The mean nearest-neighbour distance and density of crystals of space group P4/mmm

Calculations with TM, carried out in VASP 6.6.1, give the mean nearest-neighbour distance and density of the 11 crystals of space group P4/mmm listed below. Derived from the formula alone, the mean atomic mass is not a calculated result.

| crystal | mean atomic mass (u) | mean nearest-neighbour distance (Å) | density (g/cm³) |
|---|---|---|---|
| LuAl2GaO6 | 39 | 1.9730 | 6.7 |
| LuAl2InO6 | 44 | 1.9838 | 7.4 |
| AlCu3 | 54 | 2.5435 | 7.6 |
| ZrTiPb2O6 | 65 | 2.1530 | 8.0 |
| TiRh | 75 | 2.6847 | 8.5 |
| MnFe | 55 | 2.4380 | 9.0 |
| HfInN2 | 80 | 2.2954 | 10.8 |
| CuPd2Sn | 99 | 2.7571 | 10.9 |
| AgPd2Sn | 110 | 2.8133 | 11.1 |
| NbCu2Pt | 104 | 2.6674 | 12.2 |
| AuPd2Sn | 132 | 2.8330 | 13.3 |

Where the mean nearest-neighbour distance is larger, the mean atomic mass is mostly higher too. Against this trend, AlCu3 has a larger mean nearest-neighbour distance than ZrTiPb2O6 (2.5435 Å and 2.1530 Å), but a mean atomic mass that is lower, 54 u as opposed to 65 u. Among these crystals, the largest mean nearest-neighbour distance belongs to AuPd2Sn (2.8330 Å) and the smallest mean nearest-neighbour distance to LuAl2GaO6 (1.9730 Å). The mean nearest-neighbour distance increases steadily through CuPd2Sn 2.7571 Å, AgPd2Sn 2.8133 Å, AuPd2Sn 2.8330 Å, where a single element descends its group.

It should be kept in mind that such calculations say nothing about whether every one of these crystals can be made. Some exist only on paper.